## Calculated volume per atom, minimum direct gap and density for crystals with the cubic perovskite structure

What you see in the table are the volume per atom, minimum direct gap and density of 10 crystals with the cubic perovskite structure, calculated with WC using Quantum ESPRESSO. We didn't compute the mean atomic mass. It is set by the formula of each crystal.

| crystal | volume per atom (Å³) | mean atomic mass (u) | minimum direct gap (eV) | density (g/cm³) |
|---|---|---|---|---|
| KMgF3 | 12.74 | 24 | 7.42 | 3.14 |
| KCdF3 | 17.03 | 42 | 4.66 | 4.07 |
| CsCaF3 | 18.16 | 46 | 7.12 | 4.21 |
| SrTiO3 | 11.83 | 37 | 2.20 | 5.15 |
| SrZrO3 | 14.14 | 45 | 3.58 | 5.33 |
| YAlO3 | 9.99 | 33 | 3.41 | 5.45 |
| SrSnO3 | 13.44 | 51 | 2.09 | 6.28 |
| LaAlO3 | 10.81 | 43 | 3.52 | 6.57 |
| SrHfO3 | 13.90 | 63 | 4.07 | 7.51 |
| PbTiO3 | 12.05 | 61 | 1.63 | 8.35 |

As a rough pattern, crystals with a higher density tend to have a smaller minimum direct gap, though not every pair follows it. Not every pair fits. For SrHfO3 the density is 7.51 g/cm³ and for SrTiO3 it is 5.15 g/cm³, so SrHfO3 is ahead there. Its minimum direct gap, however, is larger: 4.07 eV for SrHfO3, 2.20 eV for SrTiO3. The minimum direct gap increases steadily in SrTiO3 2.20 eV, SrZrO3 3.58 eV, SrHfO3 4.07 eV, where one element steps down its group in the periodic table.